### Crystals that contain gallium: formation energy and volume per atom

Here I have collected formation energy and volume per atom for 11 crystals that contain gallium. All values were calculated with PET-OMat-S+D3(BJ), using UPET.

\begin{tabular}{lrr}
\hline
crystal & formation energy (eV/atom) & volume per atom (Å³) \\
\hline
AlGa5N6 (P-6m2) & -0.29 & 15.84 \\
Ga6PN5 (P-6m2) & 0.20 & 17.09 \\
Al2GaP3 (Cc) & -0.52 & 20.23 \\
Ga2SeS (P3m1) & -0.63 & 22.93 \\
GaIn2P3 (P3m1) & -0.23 & 23.76 \\
Al3Ga2InSe4S2 (Cm) & -0.65 & 24.32 \\
AlGaIn3As5 (Cm) & -0.23 & 26.12 \\
GaIn3Se3S (Cm) & -0.51 & 27.29 \\
Ga2In4TeSe5 (Cm) & -0.45 & 28.57 \\
AlGa2Sb3 (Cm) & -0.08 & 28.92 \\
Al4GaSb5 (R3m) & -0.06 & 29.08 \\
\hline
\end{tabular}

In this table I see no clear relation between volume per atom and formation energy. Al4GaSb5 has the largest volume per atom here, at 29.08 Å³, and AlGa5N6 the smallest, at 15.84 Å³.